## Table of mean nearest-neighbour distance and longitudinal speed of sound for crystals of space group P-43m

The following table holds calculated mean nearest-neighbour distance and longitudinal speed of sound for 8 crystals of space group P-43m. The calculations used HSE06 and were run in the unnamed code.

| crystal | mean nearest-neighbour distance (Å) | longitudinal speed of sound (km/s) |
|---|---|---|
| BeCu3S4 | 2.1382 | 5.665 |
| Zn3GaN4 | 1.9426 | 5.869 |
| In3BN4 | 1.8326 | 6.605 |
| Zr3TiNi4Ge4 | 2.4852 | 6.164 |
| Sc3AlN4 | 2.0003 | 8.365 |
| ScAl3N4 | 1.9314 | 9.657 |
| BeCu3Te4 | 2.4518 | 3.479 |
| Ti4NiPt3Ge4 | 2.4882 | 5.411 |

With 2.4882 Å, Ti4NiPt3Ge4 has the largest mean nearest-neighbour distance of all, while the mean nearest-neighbour distance of In3BN4, 1.8326 Å, is the smallest in the table. In most cases, where the mean nearest-neighbour distance is larger, the longitudinal speed of sound is lower.

Compare Zr3TiNi4Ge4 and BeCu3S4: the first has the larger mean nearest-neighbour distance, 2.4852 Å against 2.1382 Å, but its longitudinal speed of sound is higher, 6.164 km/s against 5.665 km/s. Zn3GaN4 and ScAl3N4 have nearly the same mean nearest-neighbour distance, 1.9426 Å and 1.9314 Å, but clearly different longitudinal speed of sound: 5.869 km/s against 9.657 km/s.